The table lists the band gap and ionisation energy of 9 films that contain oxygen, calculated with HSE06@PBE in GPAW. Structural relaxation was done separately, with PBEsol, prior to these calculations.

```
crystal,crystal structure,film,band gap (eV),ionisation energy (eV)
TaAlO4(100),C2/m,5.8 Å,6.323,8.9
SrWO4(001),I4_1/a,11.8 Å,6.254,8.4
HfO2(100),P4_2/nmc,10.7 Å,5.445,6.9
BAsO4(100),I-4,4.5 Å,4.686,7.7
ZnSiO3(100),C2/m,5.9 Å,4.392,8.2
SrZnO2(001),Pnma,16.9 Å,3.694,6.7
AlAsN2O(010),Cc,11.6 Å,3.644,7.3
Y2SO2(11-20),P-3m1,5.6 Å,3.263,5.0
Si5S2O8(100),–,"10 Å, S at the surface",1.659,5.0
```

The band gap is largest for TaAlO4(100), at 6.323 eV, and smallest for Si5S2O8(100), at 1.659 eV. As a rule, the band gap is larger for the crystals whose ionisation energy is higher. Compare ZnSiO3(100) and HfO2(100). The ionisation energy is 8.2 eV for ZnSiO3(100) and 6.9 eV for HfO2(100), and the band gap is 4.392 eV for ZnSiO3(100) and 5.445 eV for HfO2(100). The crystal with the higher ionisation energy thus has the smaller band gap, against the tendency.